14 crystals of space group R-3m. Columns: elastic constant C33, elastic constant C13, elastic constant C12 and formation energy. Values calculated with PET-OMAD-S, run in UPET.

\begin{tabular}{lrrrr}
\hline
crystal & C33 (GPa) & C13 (GPa) & C12 (GPa) & formation energy (eV/atom) \\
\hline
Rb3Lu2P3 & 34 & 13.2 & 25 & -0.3988 \\
Sr2TlCdHg4 & 60 & 28.5 & 33 & -0.4298 \\
HgPbTe2 & 63 & 36.4 & 39 & -0.1916 \\
Sn4TeS3 & 66 & 47.1 & 28 & -0.4072 \\
Mg4TlSb & 76 & 25.4 & 26 & -0.1866 \\
Zn7Te6Se & 87 & 50.9 & 46 & -0.1980 \\
Zr2AlRh4Pb & 180 & 115.5 & 148 & -0.7526 \\
SnN3 & 192 & 44.9 & 98 & 0.6998 \\
Ta2SiC & 305 & 181.0 & 152 & -0.4822 \\
Y2ScInN4 & 311 & 87.9 & 100 & -1.4020 \\
Zr3Hf4N7 & 384 & 188.2 & 140 & -1.9638 \\
Zr3Hf2C5 & 392 & 144.6 & 119 & -0.9637 \\
Ti3V2N5 & 411 & 201.6 & 158 & -1.6485 \\
Hf3Si3N8 & 510 & 126.0 & 145 & -1.2097 \\
\hline
\end{tabular}

Range of formation energy: from -1.9638 eV/atom for Zr3Hf4N7 to 0.6998 eV/atom for SnN3. Crystals with a higher elastic constant C13 mostly have a lower formation energy.

SnN3 and Rb3Lu2P3 go against the trend. Elastic constant C13: 44.9 GPa and 13.2 GPa. Formation energy: 0.6998 eV/atom and -0.3988 eV/atom, so the formation energy of SnN3 is higher. One more deviation concerns Ta2SiC and Y2ScInN4. Of the two, Ta2SiC has the higher elastic constant C13, 181.0 GPa to 87.9 GPa. Its formation energy (-0.4822 eV/atom) is nevertheless higher than that of Y2ScInN4 (-1.4020 eV/atom). The 3 crystals that contain hafnium average -1.3791 eV/atom in formation energy. The others average -0.4907 eV/atom.